For this exercise I calculated the maximum zone-centre phonon frequency without LO shift, density and mean nearest-neighbour distance of 8 crystals of space group R-3m with PET-OMAD-S, running UPET, and collected the results in the table below. The formula alone fixes the mean atomic mass, so this column does not depend on the calculations.

| crystal | max. phonon at Γ, no LO shift (cm⁻¹) | density (g/cm³) | mean nearest-neighbour distance (Å) | mean atomic mass (u) |
|---|---|---|---|---|
| LiN3 | 2238 | 1.88 | 1.44 | 12.2 |
| TiSnN2 | 504 | 6.70 | 2.21 | 48.6 |
| K4PI | 223 | 2.04 | 3.23 | 52.4 |
| WMoB4 | 912 | 9.89 | 1.93 | 53.8 |
| Zr3Ta2C5 | 670 | 9.71 | 2.26 | 69.6 |
| Zr2Hf3N5 | 566 | 11.34 | 2.24 | 78.8 |
| TaNbSi2 | 382 | 8.26 | 2.55 | 82.5 |
| La2ZnAg4Pb | 158 | 9.03 | 2.90 | 122.7 |

The maximum zone-centre phonon frequency without LO shift ranges from 158 cm⁻¹ for La2ZnAg4Pb up to 2238 cm⁻¹ for LiN3. Crystals with a larger mean nearest-neighbour distance mostly have a lower maximum zone-centre phonon frequency without LO shift. There are exceptions, such as Zr3Ta2C5 and TiSnN2: Zr3Ta2C5 has the larger mean nearest-neighbour distance (2.26 Å against 2.21 Å), yet its maximum zone-centre phonon frequency without LO shift is higher (670 cm⁻¹ against 504 cm⁻¹). I split the table into the 3 crystals that contain nitrogen and the remaining ones. Their mean maximum zone-centre phonon frequencies without LO shift are 1103 cm⁻¹ and 469 cm⁻¹.